## Calculated maximum shift of a host atom and outward shift of the neighbours for point defects in crystals that contain hafnium

Values of maximum shift of a host atom and outward shift of the neighbours for 18 point defects in crystals that contain hafnium are given below. They were computed with UPET using PET-OMat-S.

| crystal | crystal structure | defect | max. shift of a host atom (Å) | mean outward shift of neighbours (Å) |
|---|---|---|---|---|
| ZrHfO4 | I4_1/a | Zr-on-Hf antisite, cell of 24 atoms | 0.02 | 0.015 |
| HfTaSi2 | R-3m | Si vacancy, cell of 27 atoms | 0.05 | -0.014 |
| Zr2Hf2CN3 | R-3m | N vacancy (next to 6 Zr), cell of 31 atoms | 0.06 | 0.056 |
| HfTi2N3 | P-3m1 | Hf-on-Ti antisite, cell of 24 atoms | 0.06 | 0.027 |
| Hf5CN4 | R-3m | N vacancy (site 1 of 2), cell of 29 atoms | 0.07 | 0.057 |
| ZrHf3C2N2 | I4/mmm | Zr vacancy, cell of 31 atoms | 0.08 | 0.079 |
| Hf3Ti4TaSi8 | Pm | Ti vacancy (site 3 of 4), cell of 31 atoms | 0.08 | -0.032 |
| HfTi2NbN4 | Pmm2 | Nb vacancy, cell of 31 atoms | 0.09 | 0.014 |
| Hf2Ti2CN3 | R3m | Hf vacancy (next to 6 N), cell of 31 atoms | 0.09 | 0.085 |
| HfWO5 | Pmma | O vacancy (site 4 of 4), cell of 27 atoms | 0.10 | -0.033 |
| HfTiN2 | P-6m2 | Hf vacancy, cell of 35 atoms | 0.10 | 0.094 |
| HfTiBN | R3m | B vacancy, cell of 27 atoms | 0.12 | 0.080 |
| Zr2HfCN2 | P3m1 | Hf vacancy, cell of 23 atoms | 0.13 | 0.104 |
| HfNbCrN3 | P3m1 | N vacancy (next to 3 Cr), cell of 23 atoms | 0.13 | 0.020 |
| ZrHf2W3N6 | P-6 | Hf vacancy (site 2 of 2), cell of 35 atoms | 0.14 | 0.108 |
| HfPdSi | Pnma | Pd vacancy, cell of 23 atoms | 0.14 | -0.040 |
| ZrHfCN | P3m1 | Zr vacancy, cell of 35 atoms | 0.15 | 0.130 |
| HfAlNi | P-62m | Ni vacancy (6-fold site), cell of 26 atoms | 0.24 | -0.174 |

There is no evident relation between outward shift of the neighbours and maximum shift of a host atom among these crystals. The largest value of maximum shift of a host atom belongs to the Ni vacancy in HfAlNi (0.24 Å), the smallest to the Zr-on-Hf antisite in ZrHfO4 (0.02 Å).